The table lists the density of states near the Fermi level and work function of 6 films with (0001) faces, calculated with LDA in GPAW 26.7.0. Before these calculations, all structures had been relaxed with PBE.

<table>
<tr><th>crystal</th><th>crystal structure</th><th>film</th><th>DOS within 0.2 eV of the Fermi level (states/eV per atom)</th><th>work function (eV)</th></tr>
<tr><td>Sn(0001)</td><td>P6_3/mmc</td><td>15.4 Å, H-capped</td><td>0.03</td><td>4.7</td></tr>
<tr><td>Au(0001)</td><td>hcp</td><td>17.1 Å</td><td>0.27</td><td>5.3</td></tr>
<tr><td>In2Tl3(0001)</td><td>–</td><td>14 Å, In at the surface</td><td>0.56</td><td>4.0</td></tr>
<tr><td>FeCo2(0001)</td><td>–</td><td>12 Å, Co at the surface</td><td>1.38</td><td>5.3</td></tr>
<tr><td>Lu(0001)</td><td>–</td><td>11 Å, Lu at the surface</td><td>2.31</td><td>3.5</td></tr>
<tr><td>LuSc(0001)</td><td>–</td><td>11 Å, Sc at the surface</td><td>2.90</td><td>3.4</td></tr>
</table>

The work function and the density of states near the Fermi level tend to run in opposite directions: a larger work function usually comes with a lower density of states near the Fermi level. FeCo2(0001) and Sn(0001) run against this tendency. The work function is 5.3 eV for FeCo2(0001) and 4.7 eV for Sn(0001), but the density of states near the Fermi level of FeCo2(0001), 1.38 states/eV per atom, is higher than that of Sn(0001), 0.03 states/eV per atom.